Computed minimum direct gap and ionisation energy for films that contain arsenic

The table lists the minimum direct gap and ionisation energy of 15 films that contain arsenic. All values come from calculations with HSE06 in VASP. The geometries rest on a prior relaxation with LDA, a different method from the one used for the values.

```
crystal,crystal structure,film,minimum direct gap (eV),ionisation energy (eV)
B2SbAs(11-20),R3m,7.0 Å,1.53,5.417
GaInAsP(11-20),R3m,6.1 Å,1.14,5.454
AlGaSbAs(11-20),P3m1,8.3 Å,1.98,5.391
AlIn2As2P(010),Cm,8.3 Å,2.11,5.616
GaAs(110),Pa-3,12.2 Å,0.76,4.920
Ga4SbAsP2(11-20),–,"8 Å, As at the surface",1.86,5.401
Zn2AsBr(11-20),R3m,6.1 Å,2.33,5.782
AlInAsP(11-20),R3m,4.0 Å,2.79,5.989
AlAs(10-10),wurtzite,3.4 Å,3.34,6.109
GaAlAs2(11-20),R3m,10.0 Å,1.92,5.553
In3As2P(010),Imm2,12.7 Å,1.59,5.316
Al2SbAs(11-20),R3m,10.4 Å,1.61,5.403
Al3BAs4(11-20),R3m,5.8 Å,0.50,5.018
AlGa4As3P2(11-20),R3m,7.8 Å,2.24,5.572
Al3GaAsP3(11-20),R3m,7.8 Å,2.29,6.018
```

Crystals with a larger minimum direct gap tend to have a higher ionisation energy as well, though not in every case. Against the trend, the ionisation energy of AlGaSbAs(11-20) is lower than that of GaInAsP(11-20), 5.391 eV against 5.454 eV, although its minimum direct gap is larger, 1.98 eV against 1.14 eV. Likewise, Ga4SbAsP2(11-20) has a larger minimum direct gap than B2SbAs(11-20) (1.86 eV against 1.53 eV) and still a lower ionisation energy (5.401 eV against 5.417 eV). No crystal here exceeds AlAs(10-10) in ionisation energy (6.109 eV), and none falls below GaAs(110) (4.920 eV).